We report calculated mean nearest-neighbour distance and density of states near the Fermi level for 13 crystals that contain niobium. Calculations used PBE in Quantum ESPRESSO.

| crystal | structure | mean nearest-neighbour distance (Å) | DOS within 0.2 eV of the Fermi level (states/eV per atom) |
|---|---|---|---|
| NbSi4C5 | I-4m2 | 1.924 | 0.300 |
| Ta3NbC2N2 | P3m1 | 2.045 | 0.592 |
| NbVBC | R3m | 2.160 | 0.488 |
| HfTiNbN3 | P3m1 | 2.185 | 0.390 |
| Nb2CN | C2/m | 2.187 | 0.366 |
| ZrNb2N3 | P-3m1 | 2.231 | 0.448 |
| Ta2NbC3 | Immm | 2.232 | 0.321 |
| Zr2NbN3 | Immm | 2.255 | 0.358 |
| Zr3NbN4 | P-6m2 | 2.256 | 0.387 |
| NbMnP2 | P-3m1 | 2.397 | 0.577 |
| Ti3NbSi4 | Pmmm | 2.601 | 0.618 |
| Nb3Ge | Pm-3n | 2.655 | 1.375 |
| NbMoSi4 | Cmmm | 2.662 | 0.290 |

Among the listed crystals, density of states near the Fermi level is highest for Nb3Ge (1.375 states/eV per atom) and lowest for NbMoSi4 (0.290 states/eV per atom). Within this table, mean nearest-neighbour distance does not follow density of states near the Fermi level in any evident way.